# Crystals of space group Cm: computed mean nearest-neighbour distance and formation energy

The table below lists mean nearest-neighbour distance and formation energy for 6 crystals of space group Cm, all calculated with PBEsol in VASP 6.6.1.

\begin{tabular}{lrr}
\hline
crystal & mean nearest-neighbour distance (Å) & formation energy (eV/atom) \\
\hline
Al3GaIn2N6 & 1.94 & -0.8175 \\
Al4Ga2AsP5 & 2.37 & -0.4939 \\
AlGa5As2N4 & 2.03 & -0.3856 \\
Ge2Bi2Te3S2 & 2.67 & -0.1446 \\
Al6Ga4InBSb12 & 2.58 & -0.0349 \\
Si7Sn & 2.38 & 0.0833 \\
\hline
\end{tabular}

In most cases a higher formation energy goes along with a larger mean nearest-neighbour distance. Si7Sn and Ge2Bi2Te3S2 are a case where it does not hold. Si7Sn has 0.0833 eV/atom for formation energy and Ge2Bi2Te3S2 has -0.1446 eV/atom, yet the mean nearest-neighbour distance of Si7Sn is smaller, at 2.38 Å against 2.67 Å. Of all the crystals listed, Si7Sn has the highest formation energy (0.0833 eV/atom) and Al3GaIn2N6 the lowest (-0.8175 eV/atom).

Whether all of these crystals can be made is not something these calculations reveal, and some of them have only been described on paper.